# Computed effective hole mass, effective electron mass and formation energy of crystals of space group Cm

This table lists effective hole mass, effective electron mass and formation energy for 11 crystals of space group Cm. All values were calculated with PBEsol in VASP.

```
crystal,hole mass (mₑ),electron mass (mₑ),formation energy (eV/atom)
ZrHfTi2O8,1.72,0.833,-3.354
Li3AlGaInO6,1.21,0.443,-2.204
Sc5AlN6,0.36,0.407,-1.810
BaSr3Mg2P3Cl3,1.09,0.292,-1.353
CsK3S6,2.69,0.625,-0.840
Mg2Cd6TeSe4S3,0.30,0.111,-0.719
Zn2Cd2SeS3,0.34,0.124,-0.657
YGa2BN4,1.39,0.216,-0.561
AlGa3In2AsP5,0.22,0.116,-0.325
AlGa2In2As2P3,0.16,0.071,-0.314
Al2GaIn2SbAs4,0.08,0.034,-0.244
```

The effective hole mass ranges from 0.08 mₑ for Al2GaIn2SbAs4 to 2.69 mₑ for CsK3S6. Crystals with a larger effective hole mass mostly have a larger effective electron mass as well. Compare YGa2BN4 with Sc5AlN6. The effective hole mass of YGa2BN4, 1.39 mₑ, is larger than the 0.36 mₑ of Sc5AlN6. The effective electron mass of YGa2BN4, 0.216 mₑ, is smaller than the 0.407 mₑ of Sc5AlN6. This goes against the tendency. For the 3 crystals that contain arsenic, the effective hole mass averages 0.15 mₑ. For all others it averages 1.14 mₑ.

The data do not establish that all of these crystals can be made. A number of them have only been calculated.